### A table of minimum optical phonon frequency, longitudinal speed of sound and lattice parameter c for crystals of space group P4/nmm that contain sulfur

The table below lists the minimum optical phonon frequency, longitudinal speed of sound and lattice parameter c of 12 crystals of space group P4/nmm that contain sulfur, all calculated with PBEsol in VASP.

\begin{tabular}{lrrr}
\hline
crystal & min. optical phonon at Γ (cm⁻¹) & longitudinal speed of sound (km/s) & c (Å) \\
\hline
HfGeS & 92.2 & 5.3 & 7.87 \\
RbAgS & 56.3 & 3.1 & 7.71 \\
HfSiS & 103.3 & 5.9 & 7.93 \\
RbKS & 42.4 & 3.3 & 8.07 \\
CsLiS & 60.3 & 3.4 & 7.71 \\
NaCuS & 89.3 & 4.8 & 6.58 \\
BaCuSF & 54.7 & 4.4 & 8.95 \\
RbLiS & 75.0 & 4.1 & 7.19 \\
BaAgSF & 49.5 & 4.0 & 9.17 \\
NaLiS & 138.6 & 6.0 & 6.49 \\
CsKS & 44.6 & 3.0 & 8.19 \\
KLiS & 110.8 & 5.2 & 6.91 \\
\hline
\end{tabular}

Crystals with a higher minimum optical phonon frequency tend to have a higher longitudinal speed of sound as well, although the trend is not strict. Look at RbAgS and BaAgSF to see that the rule is not strict: RbAgS has a higher minimum optical phonon frequency (56.3 cm⁻¹ against 49.5 cm⁻¹), but a lower longitudinal speed of sound (3.1 km/s against 4.0 km/s). Comparing CsLiS with BaCuSF gives another counterexample. The minimum optical phonon frequency of CsLiS, at 60.3 cm⁻¹, is higher than the 54.7 cm⁻¹ of BaCuSF, whereas its longitudinal speed of sound, at 3.4 km/s, is lower than the 4.4 km/s found for BaCuSF. NaLiS stands out with the highest minimum optical phonon frequency in the table (138.6 cm⁻¹), while the lowest minimum optical phonon frequency belongs to RbKS (42.4 cm⁻¹). For NaLiS 138.6 cm⁻¹, KLiS 110.8 cm⁻¹, RbLiS 75.0 cm⁻¹, CsLiS 60.3 cm⁻¹, where one element is replaced by the next one down the same group, the minimum optical phonon frequency goes down at each step.